## Poisson's ratio and Young's modulus for a set of crystals that contain zirconium

Here are calculated values for 7 crystals that contain zirconium, covering Poisson's ratio and Young's modulus, obtained with PBEsol+U using the unnamed plane-wave code.

```
crystal             Poisson's ratio  Young's modulus (GPa)
ZrHfTiGeO8 (P2)                0.37                 142.90
KLaZr2O6 (P4/mmm)              0.28                 220.91
BaCaZr2O6 (Fm-3m)              0.26                 236.00
Ba2ZrSnO6 (P4/mmm)             0.25                 241.26
Ba2ZrHfO6 (P4/mmm)             0.25                 254.00
BaSrZrTiO6 (F-43m)             0.25                 255.24
Ba2ZrTiO6 (P4/mmm)             0.24                 261.44
```

The Young's modulus and the Poisson's ratio broadly run against each other here: where the first is higher, the second is usually lower.